# Band gap, surface energy and electron affinity of films with (100) faces from calculation

Below are 7 films with (100) faces. For each one, GPAW calculations at the PBE level give the band gap, surface energy and electron affinity shown.

```
crystal         crystal structure    film  band gap (eV)  surface energy (J/m²)  electron affinity (eV)
SrI2(100)                    Pnma  18.9 Å            3.9                   0.07                     2.4
In2Se3(100)                  Imm2   4.2 Å            1.8                   0.25                     4.1
BaSeO4(100)                  Pnma   4.6 Å            4.0                   0.31                     3.0
ScGaO3(100)                  C2/m  12.7 Å            3.4                   0.60                     3.2
ZrO2(100)                P4_2/nmc   7.2 Å            3.6                   0.87                     2.4
YTaO4(100)                   P2_1  10.3 Å            3.1                   1.04                     3.7
Mg2SiSnN4(100)                I-4   4.7 Å            0.7                   1.53                     3.7
```

Of all entries, BaSeO4(100) shows the largest band gap (4.0 eV) and Mg2SiSnN4(100) the smallest (0.7 eV). The electron affinity and the band gap mostly move in opposite directions: where the electron affinity is larger, the band gap is usually smaller. The tendency breaks for BaSeO4(100) and ZrO2(100). With 3.0 eV against 2.4 eV, the electron affinity of BaSeO4(100) is larger, yet its band gap (4.0 eV) is larger than that of ZrO2(100) (3.6 eV). The 4 crystals that contain oxygen have a mean band gap of 3.5 eV. The others average 2.1 eV.